# Crystals of two elements: calculated Young's modulus, mean nearest-neighbour distance and net spin moment per atom

Each of the 6 crystals of two elements in the table was calculated with PBEsol in VASP 6.6.1, and the columns give the resulting Young's modulus, mean nearest-neighbour distance and net spin moment per atom.

| crystal | structure | Young's modulus (GPa) | mean nearest-neighbour distance (Å) | net moment per atom (μB) |
|---|---|---|---|---|
| CoSe2 | Pa-3 | 201.79 | 2.369 | 0.0 |
| Ni3Ag | Cu3Au type | 208.83 | 2.564 | 0.4 |
| GdMn | CsCl type | 62.88 | 3.014 | 5.1 |
| Ni7Cu | Fm-3m | 251.95 | 2.456 | 0.5 |
| FeCo4 | I4/mmm | 261.48 | 2.425 | 1.8 |
| GdP | rock salt | 142.27 | 2.827 | 3.5 |

The highest Young's modulus in the table belongs to FeCo4 (261.48 GPa), the lowest to GdMn (62.88 GPa). In this table, the mean nearest-neighbour distance tends to fall as the Young's modulus rises. Compare Ni7Cu and CoSe2: the Young's modulus is 251.95 GPa for Ni7Cu and 201.79 GPa for CoSe2, yet the mean nearest-neighbour distance of Ni7Cu, 2.456 Å, is larger than that of CoSe2, 2.369 Å.